## Point defects in crystals that contain titanium: density of states near the Fermi level and distance to the site's neighbours

Consider 10 point defects in crystals that contain titanium. For each of them, density of states near the Fermi level and distance to the site's neighbours were calculated with r2SCAN, using the unnamed code, and the results are collected in the table.

| crystal | crystal structure | defect | DOS within 0.4 eV of the Fermi level (states/eV per atom) | mean distance to neighbours (Å) |
|---|---|---|---|---|
| Ti2In5 | P4/mbm | 12.5% Zr | 0.62 | 3.057 |
| Ti8C5 | R-3m | N-doped, cell of 26 atoms | 0.45 | 2.146 |
| Ti2GaN | P6_3/mmc | 12.5% C | 0.41 | 2.090 |
| Hf2Ti2NbN5 | R3m | 16.7% Zr | 0.37 | 2.253 |
| Zr2HfTi3N6 | Cm | 8.33% S | 0.37 | 2.428 |
| ZrTiSi2 | P2_1/m | 6.25% Al | 0.36 | 2.692 |
| Ti4O5 | I4/m | 25% Cd | 0.34 | 2.264 |
| TiS | WC type | Mn-doped, cell of 36 atoms | 0.31 | 2.517 |
| TiTa3C4 | Pm-3m | Cl-doped, cell of 32 atoms | 0.29 | 2.489 |
| Ti2TaSe6 | – | 16.7% P, sheet | 0.20 | 2.401 |

At the top of the range stands Ti2In5 with 12.5% Zr, with a density of states near the Fermi level of 0.62 states/eV per atom. At the bottom stands Ti2TaSe6 with 16.7% P, with 0.20 states/eV per atom. Plotted against each other, density of states near the Fermi level and distance to the site's neighbours would show no clear trend in this table.